### Calculated volume per atom and Fermi velocity for crystals with the fluorite structure

All values in the table come from PBE calculations in VASP, and they cover the volume per atom and Fermi velocity of 13 crystals with the fluorite structure.

```
crystal,volume per atom (Å³),mean Fermi velocity (×10⁵ m/s)
SnH2,13.0,9.527
RhMo2,17.9,3.556
CoMo2,15.7,3.172
LaH2,15.1,4.976
CoW2,15.9,3.527
BaO2,20.0,1.100
IrMo2,18.2,3.647
AlMo2,17.7,3.293
MoSi2,16.7,4.443
FeSi2,13.0,4.169
VF2,11.6,1.768
PdO2,10.4,3.926
VO2,8.9,1.397
```

For these crystals, the volume per atom does not follow the Fermi velocity in any obvious way.